**Results for films with (010) faces that contain tin: ionisation energy, electron affinity and minimum direct gap**

This page collects calculated ionisation energy, electron affinity and minimum direct gap for 14 films with (010) faces that contain tin. The calculations used HSE06 as implemented in VASP 6.6.1. Structure relaxation was done earlier, with PBEsol.

| crystal | crystal structure | film | ionisation energy (eV) | electron affinity (eV) | minimum direct gap (eV) |
|---|---|---|---|---|---|
| Ge3SnTe4(010) | Cm | 10.6 Å | 4.8 | 4.10 | 0.85 |
| Ge2SnTe2Se(010) | Cm | 6.3 Å | 4.8 | 4.18 | 0.87 |
| Ge3Sn2Te3Se2(010) | Cm | 8.3 Å | 4.8 | 3.78 | 1.05 |
| SiSnSeO3(010) | – | 9 Å, Se at the surface | 6.0 | 4.38 | 1.71 |
| Si2Ge3Sn(010) | Cm | 8.1 Å, H-capped | 5.0 | 3.13 | 1.83 |
| Sn2TeS(010) | Cm | 4.3 Å | 5.1 | 3.48 | 1.84 |
| SnPb4Se5(010) | R-3m | 4.3 Å | 5.0 | 3.12 | 1.95 |
| Cd2SnO4(010) | – | 10 Å, Cd at the surface | 6.9 | 4.83 | 2.08 |
| SiSnSO3(010) | – | 9 Å, S at the surface | 6.0 | 3.81 | 2.29 |
| ZnCdSnO4(010) | – | 10 Å, Zn at the surface | 7.8 | 5.30 | 2.54 |
| Mg2SnS3(010) | Immm | 11.0 Å | 4.7 | 2.38 | 2.59 |
| Si4GeSn(010) | Cm | 4.0 Å, H-capped | 5.5 | 2.65 | 2.82 |
| CdGeSnO4(010) | – | 10 Å, Ge at the surface | 6.7 | 4.22 | 3.26 |
| GeSnO4(010) | P2_1/c | 9.3 Å | 9.4 | 5.98 | 3.39 |

Sorting by ionisation energy roughly sorts by electron affinity too: a higher ionisation energy mostly goes with a larger electron affinity. Compare Si4GeSn(010) and Ge3SnTe4(010): the ionisation energy of Si4GeSn(010) is higher (5.5 eV against 4.8 eV), while its electron affinity of 2.65 eV is smaller than the 4.10 eV of Ge3SnTe4(010). A further case is Sn2TeS(010) against Ge2SnTe2Se(010): ionisation energy of 5.1 eV for Sn2TeS(010) and 4.8 eV for Ge2SnTe2Se(010), so Sn2TeS(010) has the higher ionisation energy, whereas the electron affinity of Sn2TeS(010) is smaller (3.48 eV against 4.18 eV). The electron affinity is largest for GeSnO4(010) and smallest for Mg2SnS3(010), with values of 5.98 eV and 2.38 eV.